### Crystals of space group P-3m1: densities of states near the Fermi level

The table lists the densities of states near the Fermi level of 11 crystals of space group P-3m1, calculated with r2SCAN in VASP 6.6.1. Before these calculations, the structures had been relaxed with rev-vdW-DF2. Mean atomic masses were taken from the formulas and did not come from the calculations.

```
crystal	mean atomic mass (u)	DOS within 0.2 eV of the Fermi level (states/eV per atom)
B2PN	16.65	0.271
PdReTe4	133.84	0.856
CuAgB2C2	36.18	0.152
InAgB2C2	44.72	0.176
B2SbN	39.35	0.253
B2AsN	27.64	0.248
Al2PN	24.74	0.280
In2PN	68.66	0.343
Ga2PN	46.11	0.314
PdMoTe4	118.80	0.571
Ga2Ge2Te5	102.52	0.337
```

Of all entries, the density of states near the Fermi level of PdReTe4 was highest (0.856 states/eV per atom), and that of CuAgB2C2 was lowest (0.152 states/eV per atom). A higher mean atomic mass generally went together with a higher density of states near the Fermi level. One exception was InAgB2C2: its mean atomic mass was higher than that of Al2PN (44.72 u against 24.74 u), yet its density of states near the Fermi level was lower (0.176 states/eV per atom against 0.280 states/eV per atom). CuAgB2C2 also departed from the tendency when compared with B2PN. Its mean atomic mass was higher (36.18 u against 16.65 u), but its density of states near the Fermi level was lower (0.152 states/eV per atom against 0.271 states/eV per atom). The mean density of states near the Fermi level was 0.588 states/eV per atom for the 3 crystals that contain tellurium, and 0.255 states/eV per atom for the rest. For B2PN 0.271 states/eV per atom, Al2PN 0.280 states/eV per atom, Ga2PN 0.314 states/eV per atom, In2PN 0.343 states/eV per atom, in which one element moved down its group, the density of states near the Fermi level went up at every step.